# Computed transverse speed of sound, elastic constant C33 and Poisson's ratio for crystals of space group R32 that contain oxygen

This table collects calculated transverse speed of sound, elastic constant C33 and Poisson's ratio for 7 crystals of space group R32 that contain oxygen, obtained with rigid-ion Morse in LAMMPS.

| crystal | transverse speed of sound (km/s) | C33 (GPa) | Poisson's ratio |
|---|---|---|---|
| GeO2 | 2.369 | 190.9 | 0.3575 |
| SiO2 | 3.379 | 243.6 | 0.3384 |
| ZnSnO3 | 3.305 | 285.7 | 0.2958 |
| MgGeO3 | 4.432 | 401.6 | 0.2895 |
| AlFeO3 | 5.091 | 421.1 | 0.2851 |
| MgSiO3 | 4.531 | 457.0 | 0.3432 |
| ZnSiO3 | 3.747 | 473.0 | 0.3492 |

Crystals with a higher elastic constant C33 tend to have a higher transverse speed of sound. Compared with AlFeO3, ZnSiO3 goes against the tendency. Its elastic constant C33 is higher (473.0 GPa against 421.1 GPa), but its transverse speed of sound is lower (3.747 km/s against 5.091 km/s).